### Table of minimum direct gap and ionisation energy for sheets that contain selenium

The table below contains 9 sheets that contain selenium, together with their minimum direct gap and ionisation energy as calculated in SIESTA with PBEsol+D3(BJ). The crystal structures had been relaxed with PBE+D3(BJ) before these calculations.

```
crystal            form  minimum direct gap (eV)  ionisation energy (eV)
GaSe           4 layers                     1.10                     5.2
InSe       single layer                     1.78                     6.0
GaInSe2        2 layers                     1.12                     5.7
Sb2Te2Se       3 layers                     0.27                     4.7
InCuP2Se6  single layer                     0.59                     5.0
Sb2Se3     single layer                     0.89                     5.2
BiSbTeSe2      3 layers                     0.49                     5.4
BiSbTe2Se      2 layers                     0.55                     5.1
SnSeS      single layer                     1.08                     6.2
```

Of all crystals listed, InSe has the largest minimum direct gap (1.78 eV), while Sb2Te2Se has the smallest (0.27 eV). As a general tendency, the ionisation energy is higher where the minimum direct gap is larger. The tendency does not hold for every pair. For GaInSe2, the minimum direct gap is larger than for SnSeS (1.12 eV and 1.08 eV), but the ionisation energy is lower (5.7 eV and 6.2 eV). For the 3 crystals that contain tellurium, the minimum direct gap averages 0.44 eV. The other crystals average 1.09 eV.